For 10 point defects in crystals that contain oxygen the table gives outward shift of the neighbours and maximum shift of a host atom, each value calculated at the GFN1-xTB level with tblite 0.8.0.

```
crystal    crystal structure                                               defect  mean outward shift of neighbours (Å)  max. shift of a host atom (Å)
AlGa3O6                   Cm    Al-on-Ga antisite (site 1 of 3), cell of 30 atoms                                 -0.04                            0.0
IrRu3O8                 C2/m            O vacancy (site 3 of 3), cell of 23 atoms                                 -0.11                            0.1
RuO2                P4_2/mnm                          O vacancy, cell of 23 atoms                                 -0.12                            0.2
Ti3AlO6                   R3           Ti vacancy (site 1 of 3), cell of 39 atoms                                  0.17                            0.3
Ga3InO6                   Cm            O vacancy (site 1 of 6), cell of 29 atoms                                 -0.06                            0.3
CaGa4O7                 C2/c            O vacancy (site 4 of 4), cell of 23 atoms                                 -0.26                            0.4
Ga2O3                   R-3c                          O vacancy, cell of 39 atoms                                 -0.08                            0.5
Ga2SiO5                 Pnma            O vacancy (site 2 of 4), cell of 31 atoms                                 -0.40                            0.7
MgGa2O4                  R3m            O vacancy (site 2 of 4), cell of 27 atoms                                 -0.04                            1.0
MgGa4CdO8              F-43m  O vacancy (next to 1 Cd and 3 Ga), cell of 27 atoms                                 -0.11                            1.1
```

Of all the crystals here, the maximum shift of a host atom is largest for the O vacancy in MgGa4CdO8 (1.1 Å) and smallest for the Al-on-Ga antisite in AlGa3O6 (0.0 Å). As far as this table goes, the outward shift of the neighbours and the maximum shift of a host atom have no clear connection. If you split the table, the 7 crystals that contain gallium come to a mean maximum shift of a host atom of 0.6 Å, and the rest to 0.2 Å.